Calculations with LDA in CP2K provided the surface energy, mean nearest-neighbour distance, electron affinity and ionisation energy of 13 films with (100) faces, which are listed in the table below.

```
crystal          crystal structure    film  surface energy (J/m²)  mean nearest-neighbour distance (Å)  electron affinity (eV)  ionisation energy (eV)
SiO2(100)                   rutile  12.7 Å                  1.744                                 1.73                   4.165                     9.0
TiSiO4(100)                   Cmmm  15.6 Å                  1.149                                 1.78                   6.982                     7.8
CaSO4(100)                    Cmcm   7.0 Å                  0.412                                 1.62                   2.047                     7.8
Al2O3(100)                    C2/m  11.6 Å                  0.927                                 1.77                   2.559                     7.2
BSbO4(100)                     I-4   9.6 Å                  1.193                                 1.52                   4.227                     6.7
ZnCd4Se2S3(100)               Imm2   4.1 Å                  0.421                                 2.39                   3.881                     6.0
B3AsN2(100)                   Imm2   5.7 Å                  0.160                                 1.52                   3.478                     5.8
Al3AsP2(100)                Pmn2_1   9.9 Å                  1.042                                 2.34                   4.785                     5.7
Bi2SO2(100)                 I4/mmm   3.8 Å                  0.537                                 2.25                   3.837                     5.2
GaIn2N3(100)                Cmc2_1   5.2 Å                  1.804                                 1.99                   4.989                     5.2
ZrO2(100)                 P4_2/nmc   5.4 Å                  2.037                                 2.06                   2.465                     4.9
In3SbAsP(100)                 Imm2   8.6 Å                  0.599                                 2.60                   4.200                     4.8
CaZnBiF(100)                P4/nmm   8.4 Å                  0.566                                 2.43                   2.781                     2.9
```

Crystals with a higher ionisation energy tend to have a smaller mean nearest-neighbour distance. TiSiO4(100) and B3AsN2(100) run against this tendency. TiSiO4(100) has the higher ionisation energy of the two (7.8 eV and 5.8 eV), while its mean nearest-neighbour distance is larger (1.78 Å and 1.52 Å).